This table reports calculated volume per atom, shortest interatomic distance and density for 9 crystals that contain arsenic. The calculations used r2SCAN in the unnamed plane-wave code. The mean atomic mass is not a result of the calculations but follows directly from the chemical formula.

```
crystal             volume per atom (Å³)  mean atomic mass (u)  shortest distance (Å)  density (g/cm³)
TaAs (I4_1md)                      17.34                127.94                  2.609             12.2
FeAs (CsCl type)                   14.09                 65.38                  2.635              7.7
LaAs (CsCl type)                   26.23                106.92                  3.242              6.8
AsN (CsCl type)                    11.32                 44.46                  2.450              6.5
TiAs (CsCl type)                   16.14                 61.39                  2.757              6.3
GaAs (zinc blende)                 22.73                 72.32                  2.453              5.3
BAs (zinc blende)                  13.67                 42.87                  2.071              5.2
AsP (rock salt)                    17.29                 52.95                  2.586              5.1
AlAs (zinc blende)                 22.86                 50.95                  2.459              3.7
```

Crystals with a larger shortest interatomic distance tend to have a higher mean atomic mass. TiAs and TaAs run counter to this trend. The shortest interatomic distance is 2.757 Å for TiAs and 2.609 Å for TaAs, whereas the mean atomic mass is 61.39 u and 127.94 u, so that the mean atomic mass of TiAs is lower despite its larger shortest interatomic distance.